# Crystals of space group P2_1/c: Debye temperature and minimum optical phonon frequency

The table lists the Debye temperature and minimum optical phonon frequency of 11 crystals of space group P2_1/c, calculated with SevenNet-l3i5 in SevenNet. The column of mean atomic mass follows from composition alone.

| crystal | mean atomic mass (u) | elastic Debye temperature (K) | min. optical phonon at Γ (cm⁻¹) |
|---|---|---|---|
| YScAl2O6 | 28.38 | 576 | −89.6 |
| NbGaO4 | 37.77 | 570 | −176.1 |
| LaYAl2O6 | 37.78 | 461 | −86.6 |
| YNbO4 | 40.97 | 543 | −159.9 |
| HfSe2O6 | 48.05 | 249 | 29.6 |
| ZnSnN2 | 53.03 | 387 | 74.4 |
| HfNbO4 | 55.90 | 453 | 69.8 |
| Ca2TaBiO6 | 56.61 | 390 | −71.7 |
| Na2ZnTe2 | 73.31 | 146 | 28.1 |
| CoAuSe4 | 95.30 | 184 | 27.2 |
| PdPtTe4 | 135.32 | 146 | 35.2 |

- Crystals with a higher Debye temperature tend to have a lower minimum optical phonon frequency.
- The tendency does not hold for HfNbO4 and CoAuSe4. The Debye temperature of HfNbO4 is higher, 453 K against 184 K, but its minimum optical phonon frequency, 69.8 cm⁻¹, is higher than that of CoAuSe4, 27.2 cm⁻¹.
- ZnSnN2 and Ca2TaBiO6 have nearly the same Debye temperature (387 K and 390 K), but their minimum optical phonon frequency differs clearly: 74.4 cm⁻¹ against −71.7 cm⁻¹.

A negative frequency in the phonon table stands for an imaginary mode and shows that the structure cannot be regarded as stable in this form.